Here are the formation energy, mean nearest-neighbour distance and bulk modulus of 11 crystals of space group P-6m2, as obtained from LDA calculations with SIESTA 5.4.2.

| crystal | formation energy (eV/atom) | mean nearest-neighbour distance (Å) | bulk modulus (GPa) |
|---|---|---|---|
| GaTlTeSe | -0.23 | 2.631 | 30.98 |
| HfMoS4 | -1.40 | 2.454 | 60.08 |
| LiScS2 | -1.82 | 2.479 | 67.97 |
| GePbC2 | 1.75 | 2.027 | 72.79 |
| WPCl | -0.18 | 2.484 | 75.70 |
| Al6SiGe | 0.10 | 2.785 | 80.70 |
| WPI | 0.11 | 2.611 | 81.87 |
| TiTaSi2 | -0.46 | 2.632 | 175.19 |
| TiWSi2 | -0.35 | 2.564 | 188.84 |
| TaWSi2 | -0.22 | 2.535 | 212.76 |
| TaCo6W | -0.29 | 2.436 | 322.95 |

The bulk modulus does not follow the formation energy in any clear way across these crystals. GePbC2 has the highest formation energy in the table at 1.75 eV/atom, and LiScS2 the lowest formation energy at -1.82 eV/atom.